Here are 7 crystals of space group I-42m that contain nitrogen with their elastic constant C33, longitudinal speed of sound and lattice parameter a, calculated with PBEsol using VASP 6.6.1.

| crystal | C33 (GPa) | longitudinal speed of sound (km/s) | a (Å) |
|---|---|---|---|
| BeAl2SiN4 | 337.16 | 11.03 | 4.22 |
| Al4CN2O | 276.16 | 9.98 | 4.40 |
| Al4CSN2 | 207.34 | 9.57 | 4.69 |
| GaAl3N4 | 283.07 | 9.37 | 4.41 |
| HfZnGa2N4 | 253.88 | 5.94 | 4.56 |
| Al2GaBN4 | 347.11 | 10.05 | 4.24 |
| Al4SeCN2 | 184.38 | 8.46 | 4.79 |

The largest lattice parameter a belongs to Al4SeCN2 (4.79 Å), while BeAl2SiN4 has the smallest (4.22 Å). On the whole, the elastic constant C33 falls as the lattice parameter a rises in this table. GaAl3N4 doesn't follow this. Its lattice parameter a is larger than that of Al4CN2O (4.41 Å against 4.40 Å), yet its elastic constant C33, 283.07 GPa, is higher than the 276.16 GPa of Al4CN2O.